For 11 crystals that contain yttrium, the density, formation energy and volume per atom were calculated with PBEsol, using VASP 6.6.1. The results are collected in the following table. The mean atomic mass listed in the table followed from the formula alone, not from the calculations.

```
crystal	structure	density (g/cm³)	formation energy (eV/atom)	volume per atom (Å³)	mean atomic mass (u)
YScNb2O8	P2	5.35	-3.22	11.6	37.31
Y2GaInO6	R3	5.98	-2.68	12.7	45.83
Y2PBrCl2	Pmmm	3.70	-1.72	26.9	59.93
Y8BiSb3S6	P-6m2	5.12	-1.54	26.6	82.10
Y2Sc2InN5	R-3m	5.92	-1.52	12.7	45.26
Y3InAs2Br6	Fmmm	4.67	-1.27	30.0	84.23
YSnSbS4	I-4m2	4.46	-0.90	24.4	65.37
YScB4	Immm	4.50	-0.72	10.9	29.52
Y2GaBAs4	Pm	5.32	-0.57	21.8	69.75
Y6ZnInC2	P4/mmm	5.38	-0.42	22.8	73.77
YNiPb3	Cmmm	10.14	-0.14	25.2	153.84
```

Where the volume per atom was larger, the mean atomic mass was mostly higher too. One exception was Y2PBrCl2: its volume per atom was larger than that of Y6ZnInC2 (26.9 Å³ against 22.8 Å³), yet its mean atomic mass, 59.93 u, was lower than the 73.77 u of Y6ZnInC2.